**Calculated band gap and effective hole mass of crystals with the rock-salt structure**

The table below lists the band gap and effective hole mass of 14 crystals with the rock-salt structure, calculated with LDA in FLEUR MaX-R8.1. The calculations start from structures that had been relaxed beforehand with PBEsol. The mean atomic mass is included for comparison. It follows from the formula and was not calculated.

```
crystal  band gap (eV)  mean atomic mass (u)  hole mass (mₑ)
LiCl               6.2                    21            1.25
CsF                5.2                    76            1.79
NaCl               4.8                    29            1.19
KBr                4.1                    60            1.18
NaBr               3.8                    51            0.91
CsI                3.7                   130            1.09
SrO                3.2                    52            0.81
KH                 3.1                    20            1.03
MgS                2.6                    28            0.48
SrS                2.2                    60            0.49
BaS                2.0                    85            0.55
CsH                1.9                    67            0.59
BaSe               1.8                   108            0.45
CaTe               1.3                    84            0.30
```

- The effective hole mass is largest for CsF and smallest for CaTe, with values of 1.79 mₑ and 0.30 mₑ.
- In general, the effective hole mass tends to be larger where the band gap is larger, though not in every case.
- Not every pair follows the pattern. For MgS and CsH, the band gaps are 2.6 eV and 1.9 eV, so MgS has the larger band gap, yet the effective hole masses are 0.48 mₑ and 0.59 mₑ, and the effective hole mass of MgS is the smaller one.

With LDA, the calculated band gaps tend to be smaller than those found by measurement.